# Overview of the calculated distance to the site's neighbours and change in volume per atom of point defects in crystals that contain arsenic

For 13 point defects in crystals that contain arsenic, the distance to the site's neighbours and change in volume per atom were calculated with PBE using VASP 6.6.1, and the results are given in the table.

| crystal | crystal structure | defect | mean distance to neighbours (Å) | change in volume (%) |
|---|---|---|---|---|
| Al5AsP4 | R3m | 20% Ge | 2.3920 | 0.82 |
| Al7GaAs4P4 | Pmm2 | 12.5% Ge | 2.4556 | 0.30 |
| Al2Ga5Sb4As3 | R3m | 8.33% Te | 2.7589 | 0.71 |
| Al3GaB2As6 | Cm | Sn-doped, cell of 36 atoms | 2.5844 | 1.49 |
| In2BAs2P | I-4m2 | Zn-doped, cell of 30 atoms | 2.5818 | 2.47 |
| Fe2As | P4/nmm | 12.5% Ge | 2.4872 | 0.25 |
| In2AsP | Cm | Sn-doped, cell of 24 atoms | 2.6496 | 1.11 |
| AlGaInAs3 | P3m1 | Sn-doped, cell of 24 atoms | 2.7009 | 3.09 |
| PdAs2 | Pa-3 | 6.25% S | 2.4856 | -0.33 |
| MoSiAs | P4/nmm | Al-doped, cell of 24 atoms | 2.5764 | 0.45 |
| Ga2SbAs | P-4m2 | Pb-doped, cell of 32 atoms | 2.8550 | 2.75 |
| GaAl3As4 | P-4m2 | Sn-doped, cell of 32 atoms | 2.6965 | 2.19 |
| AlGa5As5P | P3m1 | 20% Te | 2.7357 | 6.22 |

The largest distance to the site's neighbours in the table is found for Pb-doped Ga2SbAs (2.8550 Å), and the smallest distance to the site's neighbours for Al5AsP4 with 20% Ge (2.3920 Å). A broad positive relation between change in volume per atom and distance to the site's neighbours is seen: the crystals with a larger change in volume per atom mostly show a larger distance to the site's neighbours. Counter to the trend, Zn-doped In2BAs2P shows a distance to the site's neighbours of 2.5818 Å, which is smaller than the 2.7589 Å found for Al2Ga5Sb4As3 with 8.33% Te, even though Zn-doped In2BAs2P has the larger change in volume per atom (2.47 % against 0.71 %). In the comparison of Al5AsP4 with 20% Ge with Fe2As with 12.5% Ge, a similar deviation is observed. The larger change in volume per atom is found for Al5AsP4 with 20% Ge, with 0.82 % against 0.25 %, while the distance to the site's neighbours of Al5AsP4 with 20% Ge, 2.3920 Å, is smaller than the 2.4872 Å calculated for Fe2As with 12.5% Ge.